Here we have 10 crystals that contain molybdenum, and for each of them the band gap and mean nearest-neighbour distance as calculated with GFN1-xTB. The calculations were run in tblite 0.8.0.

| crystal | band gap (eV) | mean nearest-neighbour distance (Å) |
|---|---|---|
| WMoS4 (Pmma) | 1.48 | 2.4217 |
| WMoS4 (C2/m) | 1.48 | 2.4215 |
| W3MoSe8 (P-6m2) | 1.10 | 2.5316 |
| WMo3Se8 (P-6m2) | 0.98 | 2.5662 |
| WMo3TeS7 (P3m1) | 0.67 | 2.4662 |
| WMoSe6 (P4cc) | 0.36 | 2.3643 |
| TiW2MoS8 (P3m1) | 0.00 | 2.4098 |
| NbMo3S8 (Imm2) | 0.00 | 2.4429 |
| NbMo3Se8 (Imm2) | 0.00 | 2.5586 |
| TiW2MoS8 (Pmm2) | 0.00 | 2.4004 |

Of all the crystals listed, WMo3Se8 has the largest mean nearest-neighbour distance (2.5662 Å) and WMoSe6 the smallest (2.3643 Å). If we set the band gap against the mean nearest-neighbour distance, no clear pattern emerges for these crystals.